**How crystals of the NiAs type compare in volume per atom, density and lattice parameter c**

What follows are the calculated volume per atom, density and lattice parameter c of 8 crystals of the NiAs type. The method was MACE-MPA-0, and the program was MACE. The mean atomic mass needs no simulation. Each formula determines it.

```
crystal,volume per atom (Å³),mean atomic mass (u),density (g/cm³),c (Å)
CuBi,21.69,136.26,10.432,5.1585
FeS,12.42,43.95,5.876,5.2291
LaTe,34.63,133.25,6.389,8.3418
CoPd,13.44,82.68,10.215,8.5381
FeSe,16.03,67.41,6.983,5.1006
SmY,33.02,119.63,6.016,11.5815
FeTe,18.50,91.72,8.234,5.0124
LaH,18.06,69.96,6.433,6.5603
```

The volume per atom is largest for LaTe (34.63 Å³) and smallest for FeS (12.42 Å³). In most cases, the crystals with the larger volume per atom also show the higher mean atomic mass. Compare LaTe with CuBi. The volume per atom is 34.63 Å³ for LaTe and 21.69 Å³ for CuBi. The mean atomic mass is 133.25 u for LaTe and 136.26 u for CuBi. So LaTe has the larger volume per atom but the lower mean atomic mass. The series FeS 12.42 Å³, FeSe 16.03 Å³, FeTe 18.50 Å³ swaps one element for the next one down its group. Each swap raises the volume per atom. The 3 crystals that contain iron have a mean volume per atom of 15.65 Å³. The others average 24.17 Å³.